We calculate the outward shift of the neighbours and maximum shift of a host atom of 7 carbon vacancies with PBE, running GPAW 26.7.0, and collect the results in this table.

```json
[
  {"crystal": "GeC3", "crystal structure": "P-4m2", "defect": "C vacancy (next to 2 C), cell of 31 atoms", "mean outward shift of neighbours (Å)": 0.3, "max. shift of a host atom (Å)": 0.35},
  {"crystal": "Si3C", "crystal structure": "P-4m2", "defect": "C vacancy, cell of 31 atoms", "mean outward shift of neighbours (Å)": -0.1, "max. shift of a host atom (Å)": 0.27},
  {"crystal": "TaSiC2", "crystal structure": "P3m1", "defect": "C vacancy (next to 4 Ta), cell of 31 atoms", "mean outward shift of neighbours (Å)": -0.2, "max. shift of a host atom (Å)": 0.26},
  {"crystal": "Al4C3", "crystal structure": "C2/m", "defect": "C vacancy (5-fold site), +1.2% biaxial strain in the (11-20) plane, cell of 27 atoms", "mean outward shift of neighbours (Å)": 0.0, "max. shift of a host atom (Å)": 0.22},
  {"crystal": "HfTa3WC5", "crystal structure": "R3m", "defect": "C vacancy (site 4 of 5), cell of 29 atoms", "mean outward shift of neighbours (Å)": 0.1, "max. shift of a host atom (Å)": 0.10},
  {"crystal": "GeC", "crystal structure": "–", "defect": "C vacancy, sheet, cell of 31 atoms", "mean outward shift of neighbours (Å)": -0.1, "max. shift of a host atom (Å)": 0.09},
  {"crystal": "SiC", "crystal structure": "R3m", "defect": "C vacancy (site 2 of 5), cell of 39 atoms", "mean outward shift of neighbours (Å)": 0.0, "max. shift of a host atom (Å)": 0.07}
]
```

Knowing the maximum shift of a host atom of a crystal here tells little about its outward shift of the neighbours. At 0.3 Å, the outward shift of the neighbours of the C vacancy in GeC3 is the largest in the table. The C vacancy in TaSiC2 sits at the other end with -0.2 Å.